**Computed maximum atomic spin moment and formation energy of crystals that contain lutetium**

For 11 crystals that contain lutetium, the maximum atomic spin moment and formation energy were computed at the PBE+U level with VASP. The values are given in the table.

| crystal | structure | max. spin moment of an atom (μB) | formation energy (eV/atom) |
|---|---|---|---|
| Eu4LuHg24 | I-43m | 6.8 | −0.22 |
| Eu2LuNi2P3 | Cmcm | 6.7 | −0.97 |
| Lu2Fe2O5 | Pbam | 3.7 | −2.69 |
| EuLuGa2 | Pbcm | 6.8 | −0.43 |
| NaLuMn6O8 | R3 | 4.5 | −2.10 |
| Ba3LuCrO6 | R-3c | 2.9 | −3.15 |
| LuCrO3 | Pnma | 2.9 | −3.25 |
| Lu2MnPtO6 | P2_1/c | 4.5 | −2.75 |
| LuVO4 | I4_1/amd | 0.0 | −3.21 |
| Sr2LuNi3O8 | P4/mmm | 1.6 | −2.14 |
| LuNi2O4 | C2/m | 1.7 | −2.10 |

The crystals NaLuMn6O8 and Sr2LuNi3O8 had nearly the same formation energy (−2.10 eV/atom and −2.14 eV/atom) but clearly different values of maximum atomic spin moment (4.5 μB and 1.6 μB). Across the table, the formation energy and the maximum atomic spin moment mostly increased together. The tendency did not hold for LuNi2O4 compared with Lu2MnPtO6: with a higher formation energy (−2.10 eV/atom against −2.75 eV/atom), LuNi2O4 had a smaller maximum atomic spin moment, 1.7 μB against 4.5 μB. A mean maximum atomic spin moment of 2.7 μB was found for the 8 crystals that contain oxygen, and one of 6.8 μB for the rest.